**Results for crystals with the rock-salt structure that contain sulfur: band gap and elastic constant C44**

The table below lists band gap and elastic constant C44 for 11 crystals with the rock-salt structure that contain sulfur. All values were calculated at the PBE level with GPAW.

| crystal | band gap (eV) | C44 (GPa) |
|---|---|---|
| PbS | 0.4 | 20.04 |
| CaS | 2.4 | 33.38 |
| ScS | 0.0 | 34.38 |
| CdS | 0.2 | 33.29 |
| GeS | 0.0 | 35.36 |
| MgS | 2.8 | 54.16 |
| SrS | 2.5 | 25.96 |
| BaS | 2.2 | 18.88 |
| MnS | 0.0 | 37.19 |
| InS | 0.0 | 18.26 |
| CeS | 0.0 | 27.72 |

The band gap shows no steady trend along MgS 2.8 eV, CaS 2.4 eV, SrS 2.5 eV, BaS 2.2 eV. No clear dependence of the elastic constant C44 on the band gap can be read from the table.